Density of states near the Fermi level and density of crystals of space group Pmc2_1 that contain silicon

In this section I turn to 10 crystals of space group Pmc2_1 that contain silicon. Their density of states near the Fermi level and density, as listed below, come from calculations with PBE that I carried out in GPAW. The column of mean atomic masses stands apart from the others: its values follow from the composition alone.

| crystal | DOS within 0.2 eV of the Fermi level (states/eV per atom) | mean atomic mass (u) | density (g/cm³) |
|---|---|---|---|
| TiMoSi2 | 0.8 | 50 | 5.710 |
| TiIrSi2 | 0.6 | 74 | 8.557 |
| TiPtSiGe | 0.6 | 86 | 8.750 |
| CoNiSiGe | 0.4 | 55 | 7.104 |
| HfTiSiC | 0.3 | 67 | 8.308 |
| HfTiSi2 | 0.3 | 71 | 7.238 |
| NiPdSi2 | 0.3 | 55 | 6.720 |
| Pt2SiGe | 0.3 | 123 | 12.605 |
| NiPtSi2 | 0.2 | 77 | 9.316 |
| CoPtSi2 | 0.2 | 78 | 9.514 |

- No crystal in the table exceeds Pt2SiGe in density (12.605 g/cm³), and none falls below TiMoSi2 (5.710 g/cm³).
- By and large, mean atomic mass and density move in the same direction in this table.
- Consider TiPtSiGe and NiPtSi2. The mean atomic mass is 86 u for TiPtSiGe and 77 u for NiPtSi2, so TiPtSiGe has the higher mean atomic mass. Its density, however, is lower: 8.750 g/cm³, as against 9.316 g/cm³.
- Although its atoms are heavier, TiPtSiGe is the less dense of the two because they take up more room, with a volume per atom of 16.3 Å³ against 13.8 Å³ for NiPtSi2.

Whether all of these crystals can be synthesised is not something these calculations reveal, and some of them exist only on paper.